For 8 crystals of space group Pna2_1, the table gives the lattice parameter c and lattice parameter b as obtained from vdW-DF-cx calculations carried out with SIESTA.

| crystal | c (Å) | b (Å) |
|---|---|---|
| MgGeAs2 | 6.81 | 8.4834 |
| MgSiAs2 | 6.65 | 8.3991 |
| MgGeP2 | 6.54 | 8.1919 |
| MgSiP2 | 6.37 | 8.1183 |
| MgGeN2 | 5.23 | 6.6990 |
| MgSiN2 | 5.03 | 6.5474 |
| ZnGeN2 | 5.22 | 6.4661 |
| ZnSiN2 | 5.05 | 6.2824 |

The largest lattice parameter b in the table belongs to MgGeAs2 (8.4834 Å), the smallest to ZnSiN2 (6.2824 Å). On the whole, the lattice parameter b is larger where the lattice parameter c is larger. ZnGeN2 and MgSiN2 go against this trend. ZnGeN2 has the larger lattice parameter c of the two (5.22 Å against 5.03 Å), yet its lattice parameter b, 6.4661 Å, is smaller than that of MgSiN2, 6.5474 Å. Among the entries, 4 crystals contain nitrogen. Their lattice parameter b averages 6.4987 Å, while the others average 8.2982 Å.